A table of lattice parameter a, maximum zone-centre phonon frequency without LO shift and minimum optical phonon frequency for crystals with the spinel structure that contain oxygen

Here we have 15 crystals with the spinel structure that contain oxygen, and for each one the lattice parameter a, maximum zone-centre phonon frequency without LO shift and minimum optical phonon frequency were calculated with PBEsol, using the unnamed plane-wave code.

| crystal | a (Å) | max. phonon at Γ, no LO shift (cm⁻¹) | min. optical phonon at Γ (cm⁻¹) |
|---|---|---|---|
| Al2CoO4 | 8.0839 | 751.55 | 188.71 |
| MgAl2O4 | 8.1060 | 741.88 | 254.24 |
| ZnCr2O4 | 8.3013 | 659.89 | 175.08 |
| TiCo2O4 | 8.3066 | 713.54 | 89.41 |
| ZnGa2O4 | 8.3396 | 682.45 | 127.41 |
| MnGa2O4 | 8.4247 | 667.35 | 128.27 |
| ZnRh2O4 | 8.4904 | 600.50 | 164.36 |
| MgRh2O4 | 8.5266 | 606.45 | 173.58 |
| Ga2CdO4 | 8.6181 | 692.52 | 129.11 |
| Sc2ZnO4 | 8.6933 | 619.87 | 110.23 |
| CdRh2O4 | 8.7567 | 604.72 | 117.96 |
| MgIn2O4 | 8.9509 | 578.29 | 82.52 |
| Na2MoO4 | 9.0865 | 895.59 | 113.25 |
| In2CdO4 | 9.1912 | 581.31 | 82.32 |
| CaIn2O4 | 9.2670 | 580.32 | 90.26 |

Looking across the table, a larger lattice parameter a tends to come with a lower minimum optical phonon frequency. Compare Ga2CdO4 with TiCo2O4. The lattice parameter a is larger for Ga2CdO4 (8.6181 Å against 8.3066 Å), but the minimum optical phonon frequency of Ga2CdO4 is higher (129.11 cm⁻¹ against 89.41 cm⁻¹). MgAl2O4 comes out with the highest minimum optical phonon frequency in the table, 254.24 cm⁻¹, while In2CdO4 has the lowest, 82.32 cm⁻¹. The mean minimum optical phonon frequency is 85.03 cm⁻¹ for the 3 crystals that contain indium and 147.63 cm⁻¹ for all the rest. The lattice parameter a of ZnCr2O4 is 8.3013 Å and that of TiCo2O4 is 8.3066 Å, about the same. Their minimum optical phonon frequencies, though, come out quite different: 175.08 cm⁻¹ and 89.41 cm⁻¹.